## Mean nearest-neighbour distance and maximum atomic spin moment for a set of crystals of three elements

For each of 13 crystals of three elements, the table lists the mean nearest-neighbour distance and maximum atomic spin moment. These are computed values, obtained with PBEsol as implemented in VASP 6.6.1.

```
crystal            mean nearest-neighbour distance (Å)  max. spin moment of an atom (μB)
GdGa8Ru4 (I4/mmm)                                 2.62                             6.783
CaMnBi2 (I4/mmm)                                  3.00                             3.634
LaMnGa2 (P4/mmm)                                  2.77                             3.204
FeNi3Pt2 (P4/mmm)                                 2.53                             2.742
FeCoNi2 (Pmm2)                                    2.45                             2.739
YFeNi4 (P-6m2)                                    2.46                             2.517
MnAlRu2 (Heusler)                                 2.56                             2.415
Cr2CoRh (Heusler)                                 2.51                             2.017
Co2PtRh (P2/m)                                    2.45                             1.926
BaCo3O4 (Cmmm)                                    1.96                             1.395
Fe2PBr (R-3m)                                     2.32                             1.007
Ti3GaO6 (R3)                                      1.96                             0.263
NiMo6Se8 (R-3)                                    2.47                             0.143
```

- Of the crystals in the table, GdGa8Ru4 has the largest maximum atomic spin moment (6.783 μB) and NiMo6Se8 the smallest (0.143 μB).
- There is a tendency for the mean nearest-neighbour distance to be larger when the maximum atomic spin moment is larger.
- Compare FeCoNi2 with Cr2CoRh. The maximum atomic spin moment of FeCoNi2 is larger (2.739 μB against 2.017 μB), while its mean nearest-neighbour distance is smaller (2.45 Å against 2.51 Å), contrary to the tendency.
- BaCo3O4 and NiMo6Se8 form a further exception. Of the two, BaCo3O4 has the larger maximum atomic spin moment, 1.395 μB versus 0.143 μB for NiMo6Se8. Its mean nearest-neighbour distance, however, is smaller: 1.96 Å for BaCo3O4 and 2.47 Å for NiMo6Se8.